This table holds the band gaps for 9 crystals that contain tin. None of it is measured: the numbers were computed with PBE, using Quantum ESPRESSO. We did not relax the structures again here. They come from an earlier relaxation with PBEsol. We list the mean atomic mass for reference only, since it comes from the formula and not from the calculations.

```
crystal,structure,mean atomic mass (u),band gap (eV)
WSnTe2S2,Imm2,103.6,0.000
HfSnPb2O6,P4mm,80.8,2.490
HfSnO3,cubic perovskite,69.0,1.788
GeSnS2,R-3m,63.9,0.000
WSnO5,I4mm,54.6,2.239
Cd2GeSnO6,R3,51.2,0.920
MnCoSn2O6,R3,44.7,0.000
Si3GeSnC3,R3m,39.0,0.000
SiGeSn2O8,I-4,38.8,1.674
```

In this table, the mean atomic mass and the band gap show no clear relation to each other. Averaged over the 6 crystals that contain oxygen, the band gap is 1.518 eV, compared with 0.000 eV for the remaining ones. Although Si3GeSnC3 and SiGeSn2O8 are close in mean atomic mass (39.0 u and 38.8 u), they are well apart in band gap (0.000 eV and 1.674 eV).